Listed below are 10 crystals that contain zinc with their effective electron mass, band gap and effective hole mass, calculated in VASP at the HSE06 level. Before these calculations, all structures had been relaxed with PBEsol. The mean atomic mass is taken from the formula, not calculated.

```
crystal     structure  electron mass (mₑ)  band gap (eV)  mean atomic mass (u)  hole mass (mₑ)
ZnCd3Se4        P-43m                0.12           1.73                    90            0.28
MgZnCd2Te4         Cm                0.13           2.01                   103            0.30
Zn4Te2SeS          Cm                0.17           1.92                    78            0.37
Zn3CdSe2S2       Cmm2                0.16           2.44                    66            0.38
Mg2ZnCdTe4         Cm                0.16           2.35                    92            0.40
MgZn3Se2S2       Cmm2                0.19           2.98                    55            0.43
Mg2ZnPbTe4         Cm                0.34           1.68                   104            0.53
Zn3SnSe2S2       Cmm2                0.27           0.99                    67            0.64
TiZnN2          I-42d                0.66           2.74                    35            0.92
ZnCu2SiS4         I-4                0.25           3.03                    44            0.94
```

The effective hole mass and the effective electron mass tend to rise together: where the effective hole mass is larger, the effective electron mass is mostly larger as well. Compared with Mg2ZnPbTe4, ZnCu2SiS4 has a larger effective hole mass (0.94 mₑ against 0.53 mₑ) but an effective electron mass that is smaller (0.25 mₑ against 0.34 mₑ). This pair runs against the tendency. The effective electron mass ranges from 0.12 mₑ for ZnCd3Se4 to 0.66 mₑ for TiZnN2.